## Calculated mean nearest-neighbour distance and formation energy of crystals of space group P-6m2

Below you will find 13 crystals of space group P-6m2, together with their mean nearest-neighbour distance and formation energy. These numbers were calculated using VASP 6.6.1 and PBE+rVV10L. The mean atomic mass is included for comparison. It follows from the formula rather than from the calculations.

\begin{tabular}{lrrr}
\hline
crystal & mean nearest-neighbour distance (Å) & formation energy (eV/atom) & mean atomic mass (u) \\
\hline
B2PN & 1.6862 & 0.14 & 16.65 \\
B2AsN & 1.7639 & 0.71 & 27.64 \\
B2SbN & 1.9405 & 1.62 & 39.35 \\
TaNbN2 & 2.2099 & -1.21 & 75.47 \\
ReWS4 & 2.4109 & -0.60 & 83.05 \\
WMoS4 & 2.4134 & -0.93 & 68.01 \\
ZrWS4 & 2.4966 & -1.07 & 67.22 \\
TaNbP2 & 2.5410 & -1.00 & 83.95 \\
WMoTe2Se2 & 2.6433 & -0.34 & 115.49 \\
TiMoTe2Se2 & 2.6635 & -0.57 & 92.83 \\
NbMoTe2Se2 & 2.6809 & -0.50 & 100.33 \\
MoSnTe2Se2 & 2.9152 & -0.27 & 104.63 \\
Ba2Ag2BiAs & 3.0316 & -0.71 & 129.05 \\
\hline
\end{tabular}

In this table, the formation energy and the mean nearest-neighbour distance show no clear relation to each other. Look at B2PN 0.14 eV/atom, B2AsN 0.71 eV/atom, B2SbN 1.62 eV/atom. Here one element is replaced by the next one down its group each time, and the formation energy goes up with every step.